The table below lists the mean nearest-neighbour distance and density of 8 crystals that contain tantalum, all calculated with CHGNet 0.3.0 in the chgnet package.

| crystal | structure | mean nearest-neighbour distance (Å) | density (g/cm³) |
|---|---|---|---|
| TaNbO5 | I4mm | 1.926 | 4.33 |
| TaNb4VN6 | P-6 | 2.126 | 8.40 |
| LaTaO4 | R-3m | 2.151 | 8.38 |
| TaPt3 | Pmmn | 2.778 | 19.89 |
| TaPbNO2 | P4/mmm | 2.203 | 10.60 |
| TaNbO5 | P2/m | 1.875 | 4.58 |
| TaVO5 | P2_1/m | 1.814 | 5.52 |
| TaMn2 | P6_3/mmc | 2.508 | 12.28 |

In these crystals, a larger mean nearest-neighbour distance generally goes along with a higher density. A counterexample is provided by TaNbO5 (I4mm), whose mean nearest-neighbour distance of 1.926 Å is larger than the 1.814 Å of TaVO5, while its density of 4.33 g/cm³ is lower than that of TaVO5, which is 5.52 g/cm³. At 2.778 Å, the mean nearest-neighbour distance of TaPt3 is largest among these crystals, and at 1.814 Å, that of TaVO5 is smallest.